This table holds 13 crystals that contain europium. Its columns give the volume per atom and net spin moment per atom. All values came from PBE+U calculations in VASP 6.6.1.

| crystal | structure | volume per atom (Å³) | net moment per atom (μB) |
|---|---|---|---|
| Eu3Te2S | P-3m1 | 33.3 | 3.50 |
| EuGd2Se4 | I-42d | 25.4 | 3.00 |
| Eu2Sc2O5 | Ima2 | 15.2 | 1.56 |
| EuNi2Ge3 | I4/mmm | 17.7 | 1.20 |
| EuNiPt2Ge2 | P6_3/mmc | 18.7 | 1.19 |
| EuIn3AuHg2 | Pmmn | 26.0 | 1.02 |
| Eu4LuHg24 | I-43m | 27.0 | 1.00 |
| EuFe2Ni3P3 | Cmcm | 13.4 | 0.76 |
| Ba3EuF8 | P4mm | 18.0 | 0.58 |
| Eu6Mg23Si | Fm-3m | 27.2 | 0.00 |
| EuAg2Te2 | Pnma | 29.0 | 0.00 |
| EuIn2Ir4Si4 | I-42m | 18.5 | 0.00 |
| Rb2EuIn7 | Cmcm | 32.3 | 0.00 |

Volume per atom and net spin moment per atom showed no clear relation in this table. These calculations did not show whether every crystal here can be made. Some exist only on paper.